## Band gap, mean nearest-neighbour distance, ionisation energy and electron affinity of sheets that contain tellurium

Calculated with r2SCAN in the unnamed code: band gap, mean nearest-neighbour distance, ionisation energy and electron affinity of 10 sheets that contain tellurium.

| crystal | band gap (eV) | mean nearest-neighbour distance (Å) | ionisation energy (eV) | electron affinity (eV) |
|---|---|---|---|---|
| HfTiSi2Te8 | 0.83 | 2.67 | 4.902 | 4.07 |
| HfTiGe2Te8 | 0.79 | 2.71 | 4.910 | 4.12 |
| Sc2Sb4Te9 | 1.03 | 2.96 | 5.171 | 4.14 |
| Sc2SnTe4 | 0.82 | 2.96 | 5.336 | 4.52 |
| BiSbTe2S | 1.08 | 2.88 | 5.425 | 4.35 |
| GaTe | 1.79 | 2.55 | 5.493 | 3.70 |
| HfTe2I2 | 1.41 | 2.84 | 5.512 | 4.11 |
| ZrTe2I2 | 1.29 | 2.86 | 5.588 | 4.30 |
| YTe2I2 | 1.26 | 2.88 | 5.812 | 4.55 |
| ThTe3 | 1.13 | 2.98 | 5.850 | 4.72 |

ThTe3 has the largest electron affinity in the table, 4.72 eV. GaTe has the smallest, 3.70 eV. Mostly, the mean nearest-neighbour distance is larger in crystals whose electron affinity is larger. Against the trend, BiSbTe2S has a larger electron affinity than Sc2Sb4Te9, 4.35 eV against 4.14 eV, and a mean nearest-neighbour distance that is smaller, 2.88 Å against 2.96 Å.